Computed densities of states near the Fermi level for a set of crystals that contain ruthenium

Below we give the densities of states near the Fermi level for 8 crystals that contain ruthenium, as calculated with PBEsol in FLEUR. Before computing these values, we optimize the structures with PBE. We derive the mean atomic mass from each formula, independently of the calculations.

| crystal | DOS within 0.2 eV of the Fermi level (states/eV per atom) | mean atomic mass (u) |
|---|---|---|
| NiRuSi4 (P4/mmm) | 0.352 | 45 |
| Al2CuRu (Cmme) | 0.494 | 55 |
| IrRuSi4 (P4/mmm) | 0.594 | 68 |
| Co3NiRu4 (P4/mmm) | 1.638 | 80 |
| CoRu (C2/m) | 1.289 | 80 |
| LaRu3Si2 (P6/mmm) | 0.937 | 83 |
| CoRu2Mo (P-6m2) | 1.141 | 89 |
| HgRu3C (Pm-3m) | 1.357 | 103 |

Of all entries, Co3NiRu4 shows the highest density of states near the Fermi level, at 1.638 states/eV per atom, while NiRuSi4 shows the lowest density of states near the Fermi level, at 0.352 states/eV per atom. The density of states near the Fermi level and the mean atomic mass follow a common trend: where the density of states near the Fermi level is higher, the mean atomic mass is usually higher too. Compared with CoRu2Mo, Co3NiRu4 has a higher density of states near the Fermi level (1.638 states/eV per atom against 1.141 states/eV per atom), yet a lower mean atomic mass (80 u against 89 u), contrary to the trend.